We calculated the mean nearest-neighbour distance and surface energy of 8 films with (100) faces with MACE-MPA-0+D3(BJ), running the calculations in MACE 0.3.16. The table gathers the results.

```
crystal         crystal structure    film  mean nearest-neighbour distance (Å)  surface energy (J/m²)
HgTe(100)             zinc blende   6.9 Å                                2.798                  0.274
TaAsP(100)                   C2/m  12.0 Å                                2.526                  1.996
Be4CdSe5(100)               I-4m2   5.6 Å                                2.236                  0.644
BaSrZr2O6(100)              I-42m  11.8 Å                                2.166                  1.314
ScInO3(100)                  C2/m   5.7 Å                                2.070                  1.130
SrTiO3(100)                I4/mcm   8.3 Å                                2.012                  1.371
TiO2(100)                P4_2/mnm   6.9 Å                                1.885                  1.091
MgSiO3(100)                  C2/m  10.4 Å                                1.780                  1.237
```

The mean nearest-neighbour distance and the surface energy do not follow each other in any clear way across these crystals. The highest surface energy belongs to TaAsP(100) (1.996 J/m²), the lowest to HgTe(100) (0.274 J/m²).